The table below lists band gaps for 8 crystals that contain oxygen. These are calculated values, obtained with CAM-B3LYP using VASP. Before these calculations, the structures had been relaxed with a different method, HSE06. The mean atomic mass is listed for reference. It is fixed by the formula rather than computed.

```
crystal           band gap (eV)  mean atomic mass (u)
TiGeO4 (I-4)               9.45                 30.75
CuScO2 (R-3m)              6.91                 35.12
KNbO3 (R3m)                7.01                 36.00
RbK2Nb3O9 (P3m1)           7.14                 39.09
Zr2HfTiO8 (C222)           7.79                 44.73
ZnSnO3 (Amm2)              5.22                 46.42
Zr2HfTiS6O2 (C2)           4.20                 52.76
Ba2TaBiO6 (C2/m)           6.45                 76.06
```

Of all the entries, TiGeO4 comes out with the largest band gap (9.45 eV) and Zr2HfTiS6O2 with the smallest (4.20 eV). On the whole, the band gap goes down as the mean atomic mass goes up: where the mean atomic mass is higher, the band gap is usually smaller. Zr2HfTiO8 and CuScO2 are a case where the trend breaks. Although Zr2HfTiO8 has the higher mean atomic mass, at 44.73 u versus 35.12 u, its band gap is larger, at 7.79 eV versus 6.91 eV.